**Summary of minimum optical phonon frequency, Young's modulus and volume per atom in crystals that contain germanium**

This table covers 14 crystals that contain germanium. Their minimum optical phonon frequency, Young's modulus and volume per atom were calculated in tblite 0.8.0 at the GFN1-xTB level.

<table>
<tr><th>crystal</th><th>structure</th><th>min. optical phonon at Γ (cm⁻¹)</th><th>Young's modulus (GPa)</th><th>volume per atom (Å³)</th></tr>
<tr><td>GeSnC14</td><td>P-42m</td><td>183.4</td><td>566.5</td><td>7.3</td></tr>
<tr><td>Si4GeSnC4</td><td>Imm2</td><td>94.5</td><td>236.3</td><td>13.2</td></tr>
<tr><td>Si5Ge4PbC2</td><td>Cm</td><td>61.3</td><td>114.9</td><td>19.6</td></tr>
<tr><td>Si3Ge3PbC</td><td>Pmm2</td><td>54.0</td><td>98.6</td><td>21.4</td></tr>
<tr><td>Si7Ge3</td><td>R3m</td><td>49.7</td><td>109.2</td><td>22.6</td></tr>
<tr><td>Si2Ge3Sn</td><td>C222</td><td>44.5</td><td>83.5</td><td>24.4</td></tr>
<tr><td>SiGe4Sn</td><td>C2</td><td>42.6</td><td>80.3</td><td>22.4</td></tr>
<tr><td>Si7GeSn2</td><td>R3m</td><td>32.5</td><td>76.2</td><td>24.0</td></tr>
<tr><td>Si5Ge2Pb</td><td>R3m</td><td>30.8</td><td>68.0</td><td>24.7</td></tr>
<tr><td>Si3Ge5Sn2</td><td>R3m</td><td>27.7</td><td>79.0</td><td>25.1</td></tr>
<tr><td>Si3Ge2SnC2</td><td>Cmm2</td><td>26.6</td><td>127.4</td><td>16.3</td></tr>
<tr><td>Ge11Pb</td><td>P3m1</td><td>23.9</td><td>66.6</td><td>25.6</td></tr>
<tr><td>SiGeSn3</td><td>R3m</td><td>21.1</td><td>51.1</td><td>29.1</td></tr>
<tr><td>Ge5Sn7</td><td>Pmm2</td><td>15.9</td><td>51.8</td><td>29.2</td></tr>
</table>

The largest volume per atom in the table belongs to Ge5Sn7 (29.2 Å³), the smallest to GeSnC14 (7.3 Å³). As the Young's modulus rises, the volume per atom mostly drops, though not in every case. Despite a Young's modulus of 109.2 GPa, higher than the 98.6 GPa of Si3Ge3PbC, Si7Ge3 has a volume per atom of 22.6 Å³, which is larger than the 21.4 Å³ of Si3Ge3PbC. Averaged over the 5 entries that contain carbon, the volume per atom is 15.6 Å³. For the rest it is 25.2 Å³.

Not all of these crystals are necessarily possible to make, since some exist only on paper, and calculations of this kind cannot decide this.